## Table of Young's modulus, band gap and density for crystals of space group Cm

Calculated data: Young's modulus, band gap and density of 14 crystals of space group Cm. Method: PBEsol. Program: VASP. The column for mean atomic mass is not computed. It is taken from the chemical formula.

| crystal | Young's modulus (GPa) | band gap (eV) | mean atomic mass (u) | density (g/cm³) |
|---|---|---|---|---|
| AlGa2Cd3As3Se3 | 69.68 | 0.47 | 80 | 5.302 |
| Mg2Zn2Te3S | 47.16 | 1.06 | 74 | 4.431 |
| MgZn2Al3Sb3Te3 | 60.47 | 1.38 | 82 | 4.615 |
| NbAl2SbO8 | 199.82 | 2.88 | 33 | 4.644 |
| AlGaInSb3 | 67.38 | 0.27 | 96 | 5.197 |
| ZnBe2CdTe2Se2 | 74.39 | 1.32 | 76 | 5.401 |
| Mg2ZnHgSe4 | 44.35 | 0.93 | 79 | 5.062 |
| Ga5As3P2 | 116.52 | 0.93 | 64 | 4.887 |
| MgSiO3 | 99.58 | 1.59 | 20 | 3.366 |
| B4P3N | 376.21 | 0.28 | 19 | 3.084 |
| Mg2Zn4Te3S3 | 55.56 | 0.66 | 66 | 4.411 |
| Mg2TiSiO6 | 158.53 | 3.55 | 22 | 3.385 |
| K4AgAuSbAs | 25.88 | 1.02 | 82 | 4.416 |
| MgCd2HgSe4 | 40.78 | 0.52 | 96 | 5.701 |

The Young's modulus of B4P3N is 376.21 GPa, the highest here. The Young's modulus of K4AgAuSbAs is 25.88 GPa, the lowest here. The mean atomic mass mostly runs against the Young's modulus. A higher Young's modulus tends to mean a lower mean atomic mass. Compare AlGaInSb3 with Mg2ZnHgSe4. AlGaInSb3 has the higher Young's modulus (67.38 GPa against 44.35 GPa), but its mean atomic mass is higher (96 u against 79 u). AlGa2Cd3As3Se3 against Mg2Zn2Te3S is likewise an exception. Young's modulus: 69.68 GPa for AlGa2Cd3As3Se3, 47.16 GPa for Mg2Zn2Te3S. Mean atomic mass: 80 u for AlGa2Cd3As3Se3, 74 u for Mg2Zn2Te3S. So AlGa2Cd3As3Se3 has the higher Young's modulus but the higher mean atomic mass.